Calculations with PBE in FLEUR MaX-R8.1 supply the band gaps of the 9 crystals of space group P-43m that contain carbon gathered in the following table. The crystal structures had been relaxed with PBEsol before these calculations. The mean atomic mass is given by the chemical formula alone and was not calculated.

\begin{tabular}{lrr}
\hline
crystal & mean atomic mass (u) & band gap (eV) \\
\hline
SiC7 & 14.0 & 2.66 \\
Si3C5 & 18.0 & 1.35 \\
Si5C3 & 22.1 & 0.00 \\
Si7C & 26.1 & 0.00 \\
Ti3SiC4 & 27.5 & 0.71 \\
Si3SnC4 & 31.4 & 1.76 \\
Zr3SiC4 & 43.7 & 0.00 \\
Mo3SiC4 & 45.5 & 0.00 \\
SiSn3C4 & 54.0 & 1.70 \\
\hline
\end{tabular}

Judging from this table, the band gap says little about the mean atomic mass.